Comparing crystals of space group P3_221 by Poisson's ratio, density and elastic constant C12

This page gives calculated Poisson's ratio, density and elastic constant C12 for 7 crystals of space group P3_221. The calculations were done in VASP 6.6.1 at the PBE+D3(BJ) level. Keep in mind that the mean atomic mass is worked out from the formula alone.

```
crystal  mean atomic mass (u)  Poisson's ratio  density (g/cm³)  C12 (GPa)
HgTe                    164.1           0.2836             8.97         14
HgSe                    139.8           0.2878             8.95         14
Te                      127.6           0.2310             6.61         12
HgS                     116.3           0.2443             8.11          9
Se                       79.0           0.2206             5.37          9
S                        32.1           0.2584             2.23          5
SiO2                     20.0           0.0920             2.63         10
```

The 3 crystals that contain mercury have a mean elastic constant C12 of 12 GPa, the others one of 9 GPa. On the whole, the elastic constant C12 and the density go up together: a higher elastic constant C12 tends to come with a higher density. The trend breaks for SiO2 and HgS. SiO2 has an elastic constant C12 of 10 GPa and HgS one of 9 GPa, yet the density is 2.63 g/cm³ for SiO2 and 8.11 g/cm³ for HgS, so lower for SiO2.